Crystals of four elements: band gap, formation energy and volume per atom

The table lists the band gap, formation energy and volume per atom of 6 crystals of four elements, calculated with revPBE+D3 in GPAW.

| crystal | structure | band gap (eV) | formation energy (eV/atom) | volume per atom (Å³) |
|---|---|---|---|---|
| AlInAsP | R3m | 0.834 | -0.377 | 24.27 |
| Mg2SiGeO6 | R3 | 4.535 | -2.418 | 9.51 |
| BiSbTeSe2 | R3m | 0.394 | -0.252 | 29.53 |
| RbKIBr | P4/mmm | 4.152 | -1.929 | 47.64 |
| InBAsP | R3m | 0.000 | 0.237 | 19.20 |
| CsKTeCl6 | F-43m | 2.643 | -1.557 | 31.78 |

Knowing the volume per atom tells us little about the band gap here.

The calculations do not establish that all of these crystals can be made. Some of them are purely theoretical.